### Computed mean nearest-neighbour distance, density and formation energy of crystals of three elements

We calculated mean nearest-neighbour distance, density and formation energy for 8 crystals of three elements. The method was vdW-DF-cx. The program was SIESTA. The results are listed below. The mean atomic mass follows directly from the formula of each crystal.

```
crystal,structure,mean nearest-neighbour distance (Å),density (g/cm³),mean atomic mass (u),formation energy (eV/atom)
CrWO6,Imma,1.7376,4.83,41.48,-1.90
GaAl3N4,P3m1,1.9129,3.94,25.84,-1.47
HfW3N4,C2/m,2.1918,15.61,98.25,-0.92
TaNbC2,P4/mmm,2.2285,11.12,74.47,-0.72
V2MnCo,P4/mmm,2.4639,7.70,53.94,-0.21
CdHg4Te5,Imm2,2.8104,7.54,155.28,-0.13
InAuSn2,P-3m1,2.8978,8.65,137.30,-0.04
Hg2Pb3Te5,C2/m,3.0990,8.76,166.08,-0.27
```

The mean nearest-neighbour distance ranges from 1.7376 Å for CrWO6 to 3.0990 Å for Hg2Pb3Te5. Where the mean nearest-neighbour distance is larger, the mean atomic mass is usually higher too. Compare V2MnCo with HfW3N4. The mean nearest-neighbour distance of V2MnCo, 2.4639 Å, is larger than the 2.1918 Å of HfW3N4. The mean atomic mass of V2MnCo, 53.94 u, is lower than the 98.25 u of HfW3N4. This goes against the tendency.